Mean nearest-neighbour distance, elastic constant C33 and longitudinal speed of sound of crystals of space group P-3m1 from calculation

Using the unnamed code with r2SCAN, we calculated the mean nearest-neighbour distance, elastic constant C33 and longitudinal speed of sound of 9 crystals of space group P-3m1, and the results are collected in the table.

| crystal | mean nearest-neighbour distance (Å) | C33 (GPa) | longitudinal speed of sound (km/s) |
|---|---|---|---|
| Na2PdC2 | 1.9485 | 359.3 | 4.88 |
| Al2InN3 | 2.0962 | 568.5 | 8.68 |
| VWC2 | 2.1417 | 670.2 | 7.60 |
| Zr2HfCN2 | 2.2706 | 440.7 | 7.28 |
| Nb4Al2CN | 2.3514 | 336.4 | 7.34 |
| ZnNiSn2 | 2.5666 | 155.9 | 4.18 |
| Ba2SrF6 | 2.5789 | 103.3 | 4.62 |
| BaCd2As2 | 2.8665 | 87.2 | 3.83 |
| SnPb2Se3 | 3.0527 | 77.0 | 3.52 |

At 3.0527 Å, the mean nearest-neighbour distance of SnPb2Se3 is the largest listed. Na2PdC2 sits at the other end with 1.9485 Å. Sorting by mean nearest-neighbour distance shows a tendency: the larger the mean nearest-neighbour distance, the lower the elastic constant C33, with some departures. For VWC2 (mean nearest-neighbour distance 2.1417 Å, elastic constant C33 670.2 GPa) and Na2PdC2 (mean nearest-neighbour distance 1.9485 Å, elastic constant C33 359.3 GPa), the tendency fails: the larger mean nearest-neighbour distance belongs to VWC2, yet its elastic constant C33 is higher.